**Change in volume per atom and distance to the site's neighbours across point defects in crystals that contain selenium**

The table lists the change in volume per atom and distance to the site's neighbours of 16 point defects in crystals that contain selenium, all calculated with PBE in the unnamed plane-wave code.

| crystal | crystal structure | defect | change in volume (%) | mean distance to neighbours (Å) |
|---|---|---|---|---|
| HfPtSe2S2 | Imm2 | Ta-doped, cell of 24 atoms | −2.08 | 2.556 |
| Cd2Hg3Te3Se2 | Cm | P-doped, cell of 30 atoms | −1.25 | 2.524 |
| Zn2Cd2TeSe3 | Pmm2 | P-doped, cell of 32 atoms | −0.99 | 2.413 |
| CaHgGeSe3 | P-6 | In-doped, cell of 36 atoms | −0.72 | 2.531 |
| ZnCd3SeS3 | Pmm2 | P-doped, cell of 32 atoms | 0.04 | 2.471 |
| AlAgSeS | R3m | 14.3% Zn, +3% biaxial strain in the (0001) plane | 0.17 | 2.247 |
| EuY2Se4 | I-42d | Ca-doped, cell of 28 atoms | 0.39 | 3.101 |
| GaInSe3 | R3c | 25% Ge | 1.03 | 2.723 |
| Mg2ZnSe2S | I-4m2 | 11.1% As | 1.15 | 2.674 |
| Zn3Hg2PbSe6 | Cm | Tl-doped, cell of 36 atoms | 1.35 | 2.879 |
| AlAgSe2 | I2_12_12_1 | Hg-doped, −1.5% biaxial strain in the (100) plane, cell of 32 atoms | 1.41 | 2.819 |
| Cd8TeSe3S4 | Pm | Cl-doped, cell of 32 atoms | 1.46 | 2.858 |
| AlCuSeS | Cm | 11.1% Cl, −2.25% biaxial strain in the (11-20) plane | 2.42 | 2.692 |
| Zn3Cd8HgSe10S2 | P1 | Bi-doped, cell of 24 atoms | 2.48 | 2.783 |
| NaLaSeO | R3m | I-doped, cell of 52 atoms | 2.94 | 3.336 |
| PtTeSe | P3m1 | Sb-doped, cell of 27 atoms | 3.25 | 2.889 |

The distance to the site's neighbours and the change in volume per atom mostly rise together in this table. Compare Ca-doped EuY2Se4 with AlCuSeS with 11.1% Cl: the distance to the site's neighbours of Ca-doped EuY2Se4, 3.101 Å, exceeds that of AlCuSeS with 11.1% Cl, 2.692 Å, yet the change in volume per atom of Ca-doped EuY2Se4, 0.39 %, is smaller than the 2.42 % of AlCuSeS with 11.1% Cl. Ta-doped HfPtSe2S2 has the smallest change in volume per atom of the set and Sb-doped PtTeSe the largest, with −2.08 % and 3.25 %.